Here we have 14 point defects in crystals that contain silicon. Their outward shift of the neighbours, density of states near the Fermi level and maximum shift of a host atom were computed with PBEsol, using VASP.

| crystal | crystal structure | defect | mean outward shift of neighbours (Å) | DOS within 0.4 eV of the Fermi level (states/eV per atom) | max. shift of a host atom (Å) |
|---|---|---|---|---|---|
| NbSiC2 | P3m1 | C vacancy (site 4 of 6), cell of 47 atoms | −0.25 | 0.349 | 0.285 |
| YRu2Si2 | I4/mmm | Si vacancy, cell of 24 atoms | −0.13 | 0.670 | 0.134 |
| TiIrSi2 | P2_1/m | Ir vacancy, cell of 31 atoms | −0.09 | 0.514 | 0.273 |
| ZrHfSi2 | Pmn2_1 | Hf vacancy, cell of 31 atoms | −0.08 | 0.379 | 0.115 |
| ZrTiSi2 | Pmc2_1 | Ti-on-Zr antisite, cell of 32 atoms | −0.05 | 0.385 | 0.075 |
| HfTiSi4 | F222 | Ti-on-Hf antisite, cell of 36 atoms | −0.05 | 0.346 | 0.063 |
| Ti2Ag2SiGe | Pmn2_1 | Si-on-Ag antisite (next to 2 Ag, 3 Ge, 1 Si and 6 Ti), cell of 24 atoms | −0.05 | 0.633 | 0.154 |
| HfTi7Si8 | Fmmm | Si vacancy (site 2 of 2), cell of 31 atoms | −0.02 | 0.667 | 0.087 |
| Co3NiSi8 | R-3m | Co-on-Si antisite (site 4 of 4), cell of 36 atoms | −0.02 | 0.355 | 0.050 |
| WSiGe | Cmcm | Ge-on-Si antisite, cell of 36 atoms | 0.02 | 0.202 | 0.028 |
| Si4GeC3 | Amm2 | Si vacancy (next to 2 C), cell of 31 atoms | 0.12 | 0.153 | 0.530 |
| CoSi2 | R-3m | Si-on-Co antisite, −2.25% biaxial strain in the (111) plane, cell of 24 atoms | 0.14 | 0.252 | 0.144 |
| Si6GeC5 | Cm | Si vacancy (site 4 of 6), cell of 23 atoms | 0.15 | 0.154 | 0.439 |
| TaSiC2 | P6_3mc | Si-on-C antisite (next to 3 Si and 1 Ta), cell of 32 atoms | 0.29 | 0.323 | 0.552 |

There is a clear tendency in the table for a higher density of states near the Fermi level to come with a smaller outward shift of the neighbours. The tendency does not hold for the Si vacancy in HfTi7Si8 and the C vacancy in NbSiC2. The density of states near the Fermi level is 0.667 states/eV per atom for the Si vacancy in HfTi7Si8 and 0.349 states/eV per atom for the C vacancy in NbSiC2, while the outward shift of the neighbours is −0.02 Å and −0.25 Å respectively, so the outward shift of the neighbours of the Si vacancy in HfTi7Si8 is larger. The outward shift of the neighbours runs from −0.25 Å for the C vacancy in NbSiC2 up to 0.29 Å for the Si-on-C antisite in TaSiC2. Although the C vacancy in NbSiC2 and the Co-on-Si antisite in Co3NiSi8 share nearly the same density of states near the Fermi level, 0.349 states/eV per atom and 0.355 states/eV per atom, their outward shifts of the neighbours of −0.25 Å and −0.02 Å are clearly different.